In the following table, 11 films that contain sulfur are compared by their electron affinity and minimum direct gap, as calculated with LDA in GPAW. Structural relaxation preceded the calculations and was carried out with r2SCAN.

| crystal | crystal structure | film | electron affinity (eV) | minimum direct gap (eV) |
|---|---|---|---|---|
| SrSO3(010) | P2_1/m | 10.5 Å | 2.08 | 3.930 |
| NaHS(100) | P2_1/m | 11.3 Å | 2.45 | 2.680 |
| Ca3SeS2(11-20) | P-6m2 | 10.0 Å | 2.73 | 1.965 |
| PbSO3(010) | P2_1/m | 10.8 Å | 3.20 | 2.854 |
| Pb4Te2SeS(010) | C2/m | 4.4 Å | 3.49 | 1.454 |
| YTlS2(11-20) | R-3m | 5.9 Å | 3.64 | 1.165 |
| Pb2SeS(100) | P4/nmm | 8.6 Å | 3.75 | 1.124 |
| TlS(101) | I4/mcm | 5.1 Å | 3.83 | 1.409 |
| ZrSO(100) | P4/nmm | 5.4 Å | 4.40 | 1.575 |
| AgGaS2(110) | I-42d | 8.2 Å | 4.56 | 1.721 |
| HfSnS4(110) | Imma | 7.8 Å | 5.58 | 0.767 |

The largest minimum direct gap belongs to SrSO3(010) (3.930 eV), the smallest to HfSnS4(110) (0.767 eV). As a rule, though with some exceptions, the electron affinity is smaller for crystals whose minimum direct gap is larger. Compared with YTlS2(11-20), AgGaS2(110) has a larger minimum direct gap (1.721 eV versus 1.165 eV) but a larger electron affinity (4.56 eV versus 3.64 eV), contrary to the general pattern. Separating the 3 crystals that contain oxygen from the rest gives mean minimum direct gap values of 2.786 eV and 1.536 eV respectively.